**Density and volume per atom of crystals of three elements**

This table holds calculated density and volume per atom for 16 crystals of three elements. The calculations used CHGNet 0.3.0+D3(BJ) and were run in the chgnet package. Mean atomic masses are given from the formula and are not calculation results.

| crystal | mean atomic mass (u) | density (g/cm³) | volume per atom (Å³) |
|---|---|---|---|
| ZrHfO4 (Pmmn) | 55.62 | 8.213 | 11.2 |
| GaInO3 (R3c) | 46.51 | 6.902 | 11.2 |
| AlInP2 (P-4m2) | 50.94 | 3.810 | 22.2 |
| GeSnO4 (P-42_1m) | 42.56 | 6.453 | 11.0 |
| W2MoS6 (Cm) | 72.89 | 6.871 | 17.6 |
| Mg2ZnO3 (Immm) | 27.00 | 4.715 | 9.5 |
| Ca2SnO4 (Pbam) | 37.55 | 4.742 | 13.2 |
| Al5InN6 (P3m1) | 27.81 | 4.120 | 11.2 |
| MgZnO2 (Pmn2_1) | 30.42 | 4.204 | 12.0 |
| Sc2InN3 (P-3m1) | 41.13 | 5.904 | 11.6 |
| YNiBi (half-Heusler) | 118.86 | 8.930 | 22.1 |
| W2TeS3 (Pmc2_1) | 98.58 | 8.647 | 18.9 |
| Ga2AsP (Pmn2_1) | 61.34 | 4.795 | 21.2 |
| AlBN2 (Pmc2_1) | 16.45 | 3.419 | 8.0 |
| Ta2Mo2O11 (R-3m) | 48.65 | 5.124 | 15.8 |
| WMoSe4 (C2/m) | 99.28 | 8.287 | 19.9 |

Where the mean atomic mass is higher, the density is mostly higher too. Compare AlInP2 with Ca2SnO4. The mean atomic mass is 50.94 u for AlInP2 and 37.55 u for Ca2SnO4. The density is 3.810 g/cm³ for AlInP2 and 4.742 g/cm³ for Ca2SnO4, so AlInP2 has the lower density despite its higher mean atomic mass. The volume per atom of AlInP2 is 22.2 Å³, against 13.2 Å³ for Ca2SnO4. This explains why AlInP2 is less dense despite its heavier atoms. Density is mean atomic mass over volume per atom. The same happens for Ga2AsP and GaInO3. Of the two, Ga2AsP has the higher mean atomic mass (61.34 u vs. 46.51 u). Its density is still lower (4.795 g/cm³ vs. 6.902 g/cm³). Density equals mean atomic mass over volume per atom. For Ga2AsP the mass is larger, but the volume per atom is also larger: 21.2 Å³ compared with 11.2 Å³ for GaInO3. The volume wins, so Ga2AsP is less dense. For YNiBi the density is 8.930 g/cm³, the highest value here. For AlBN2 it is 3.419 g/cm³, the lowest value.